# Crystals of three elements compared by bulk modulus, density and volume per atom

This table gives calculated values of the bulk modulus, density and volume per atom for 11 crystals of three elements, obtained with PBEsol in SIESTA 5.4.2. No calculation is involved in the mean atomic mass, which follows from the composition given by the formula.

| crystal | structure | bulk modulus (GPa) | density (g/cm³) | mean atomic mass (u) | volume per atom (Å³) |
|---|---|---|---|---|---|
| Hf2CdAg | P4mm | 117 | 12.037 | 144.31 | 19.910 |
| AgInTe2 | R-3m | 63 | 7.541 | 119.47 | 26.309 |
| LiTaO3 | P4/mbm | 166 | 6.977 | 47.18 | 11.228 |
| TiCrH | Amm2 | 183 | 5.697 | 33.62 | 9.800 |
| Zn3CdTe4 | P-43m | 43 | 5.593 | 102.37 | 30.391 |
| YAlN2 | R-3m | 197 | 5.256 | 35.98 | 11.365 |
| Li2MgBi | P4/mmm | 34 | 4.896 | 61.79 | 20.956 |
| LiInSe2 | I-42d | 31 | 4.431 | 69.93 | 26.205 |
| Si2GeC | P-4m2 | 122 | 3.883 | 35.20 | 15.053 |
| LiZnP | half-Heusler | 73 | 3.709 | 34.43 | 15.414 |
| KMg2Ga | F-43m | 24 | 2.548 | 39.36 | 25.652 |

Of the crystals listed, Zn3CdTe4 has the largest volume per atom, 30.391 Å³, and TiCrH has the smallest, 9.800 Å³. There is a general tendency for the volume per atom to be smaller where the bulk modulus is higher. The tendency does not hold for Zn3CdTe4 and KMg2Ga. The bulk modulus of Zn3CdTe4, 43 GPa, is higher than that of KMg2Ga, 24 GPa, but its volume per atom, 30.391 Å³, is larger than the 25.652 Å³ of KMg2Ga.